Calculations with PBE in CP2K 2026.2 gave the volume per atom, density and band gap of 6 crystals of three elements. These values are collected in the table.

\begin{tabular}{lrrr}
\hline
crystal & volume per atom (Å³) & density (g/cm³) & band gap (eV) \\
\hline
SiGeO4 (P2\_12\_12) & 8.7 & 5.215 & 2.653 \\
Ga3AsP2 (C222) & 22.0 & 4.360 & 0.938 \\
InHF2 (P4/mmm) & 17.1 & 3.735 & 0.840 \\
HgSiSb2 (R3m) & 32.8 & 5.981 & 0.000 \\
Zr4HfN5 (C2/m) & 12.1 & 8.396 & 0.000 \\
HfTi2N3 (I4/mmm) & 10.4 & 8.410 & 0.000 \\
\hline
\end{tabular}

The density tends to fall as the band gap rises. It is mostly lower where the band gap is larger. SiGeO4 and InHF2 break the tendency. With 2.653 eV, the band gap of SiGeO4 is larger than the 0.840 eV of InHF2. Its density, 5.215 g/cm³, is higher than the 3.735 g/cm³ of InHF2.